### Results for crystals that contain phosphorus: band gap and effective electron mass

For each of 13 crystals that contain phosphorus, the table gives the band gap and effective electron mass as calculated with PBE in VASP.

```
crystal       structure  band gap (eV)  electron mass (mₑ)
Al2GaIn2As4P         Cm          0.518                0.05
GaIn2P3              Cm          0.659                0.06
AlIn5P6           P-4m2          0.763                0.07
Al4Ga3As3P4         R3m          1.186                0.12
AlGa2SbP2            Cm          0.755                0.22
BaYbPBr             R3m          1.385                0.48
PIF4             P4/nmm          1.829                0.53
Ti2AlPt2P           R3m          0.664                0.56
Y2Si3P4O3       P-42_1m          1.275                0.63
Cs2AsPH4O8           Pm          4.074                0.64
Y3ZnTlAs2P2        Cmm2          0.978                0.72
NaCrP2S7             C2          1.222                0.76
Nb2AsPO10         P-4m2          3.235                1.50
```

Where the effective electron mass is larger, the band gap is mostly larger too. Ti2AlPt2P does not follow this: its effective electron mass is larger than that of Al4Ga3As3P4 (0.56 mₑ against 0.12 mₑ), yet its band gap is smaller (0.664 eV against 1.186 eV).

As a rule, PBE gives band gaps smaller than those found by measurement.